Using SevenNet-l3i5 as implemented in SevenNet 0.13.0, the distance to the site's neighbours and change in volume per atom were calculated for 11 point defects in crystals that contain cobalt. The results are shown below.

```
crystal      crystal structure                                           defect  mean distance to neighbours (Å)  change in volume (%)
CoNiF4                    Cmmm                       Fe-doped, cell of 24 atoms                            2.082                 0.845
MgCoGeO4                  Imma                       Sn-doped, cell of 28 atoms                            2.089                 2.652
VCo2Sn                 Heusler                                         12.5% Al                            2.492                −1.462
Fe2CoNi2                  I4mm                                           25% Al                            2.524                 0.859
Ti2FeCo                 P4/mmm                                         12.5% Mn                            2.542                 0.144
CoCu2                   I4/mmm                                           10% Fe                            2.556                 0.253
Fe2Co3Pt3                P-4m2                                           25% Cu                            2.567                −0.572
Nb3Co3Si2Ge                P-6                                           25% Ga                            2.595                 0.658
CoSi                     P2_13                       Zn-doped, cell of 32 atoms                            2.607                 2.044
NbCo3                   P4/mmm  8.33% Pt, −2% biaxial strain in the (001) plane                            2.631                 1.463
MnCoNiPd                  Pmmm                                         12.5% Zn                            2.658                 0.175
```

If we sort the crystals by distance to the site's neighbours, the change in volume per atom goes up and down without a clear pattern. The distance to the site's neighbours is 2.082 Å for Fe-doped CoNiF4 and 2.089 Å for Sn-doped MgCoGeO4, nearly the same. The change in volume per atom, however, is 0.845 % for the first and 2.652 % for the second. The change in volume per atom ranges from −1.462 % for VCo2Sn with 12.5% Al up to 2.652 % for Sn-doped MgCoGeO4.